# Results on volume per atom, Fermi velocity and density of states near the Fermi level for crystals of four elements

For 7 crystals of four elements, volume per atom, Fermi velocity and density of states near the Fermi level were calculated with VASP at the LDA level, and the results are collected below.

| crystal | structure | volume per atom (Å³) | mean Fermi velocity (×10⁵ m/s) | DOS within 0.2 eV of the Fermi level (states/eV per atom) |
|---|---|---|---|---|
| InAuSeS | P3m1 | 24.82 | 3.0 | 0.16 |
| InCoTeSe | P3m1 | 21.09 | 4.6 | 0.41 |
| AlBSbAs | R3m | 18.81 | 9.0 | 0.34 |
| LiFeSeS | P3m1 | 17.23 | 4.1 | 0.56 |
| NbAlPtRu | P4mm | 14.52 | 4.1 | 0.69 |
| MnAlAgPt | F-43m | 14.33 | 5.4 | 0.50 |
| HfTaCN | P3m1 | 11.33 | 3.3 | 0.65 |

- Ranked by volume per atom, InAuSeS stands at the top with 24.82 Å³ and HfTaCN at the bottom with 11.33 Å³.
- With some exceptions, the crystals whose volume per atom is larger show a lower density of states near the Fermi level.
- For InCoTeSe and AlBSbAs, things go the other way: InCoTeSe leads in volume per atom with 21.09 Å³ against 18.81 Å³, but its density of states near the Fermi level is higher, at 0.41 states/eV per atom compared with 0.34 states/eV per atom.